### Crystals that contain oxygen: computed bulk modulus and formation energy

I calculated the bulk modulus and formation energy of 8 crystals that contain oxygen with r2SCAN in the unnamed plane-wave code. The results are in the table.

| crystal | bulk modulus (GPa) | formation energy (eV/atom) |
|---|---|---|
| SiGePb2O8 (Cmm2) | 192 | −1.5287 |
| MgTaVO6 (Amm2) | 65 | −2.7352 |
| Al4SiSnO10 (Amm2) | 210 | −2.8687 |
| MgSb2O6 (P4_2/mnm) | 187 | −1.9531 |
| MgZnCdO3 (P3m1) | 121 | −1.8503 |
| K3NaSe2O8 (P-3m1) | 34 | −1.5398 |
| Ba2NbAlO6 (P4/mmm) | 170 | −3.1702 |
| MgO (rock salt) | 167 | −2.9720 |

The bulk modulus is highest for Al4SiSnO10 (210 GPa) and lowest for K3NaSe2O8 (34 GPa). Sorting by bulk modulus does not sort the formation energy in any recognizable way.